Crystals of space group R-3m that contain oxygen: calculated minimum direct gap and Poisson's ratio

The table below lists the minimum direct gap and Poisson's ratio of 6 crystals of space group R-3m that contain oxygen. All values were calculated with PBEsol in Quantum ESPRESSO.

```
crystal  minimum direct gap (eV)  Poisson's ratio
Zn3CdO4                     0.32           0.3469
YCuO2                       2.64           0.3744
RbYO2                       3.75           0.2541
KLaO2                       3.75           0.2731
KScO2                       4.11           0.2385
KYO2                        4.21           0.2456
```

- Among these crystals, KScO2 had the lowest Poisson's ratio (0.2385) and YCuO2 the highest (0.3744).
- The minimum direct gap and the Poisson's ratio tended to move in opposite directions: where the minimum direct gap was larger, the Poisson's ratio was usually lower.
- This did not hold for YCuO2 and Zn3CdO4. The minimum direct gap of YCuO2, 2.64 eV, exceeded that of Zn3CdO4, 0.32 eV, but the Poisson's ratio of YCuO2 was higher, at 0.3744 against 0.3469.
- The Poisson's ratio increased steadily down the group in the series KScO2 0.2385, KYO2 0.2456, KLaO2 0.2731.
- Among the crystals in the table, 3 contain potassium. Their mean Poisson's ratio was 0.2524, while that of the others was 0.3251.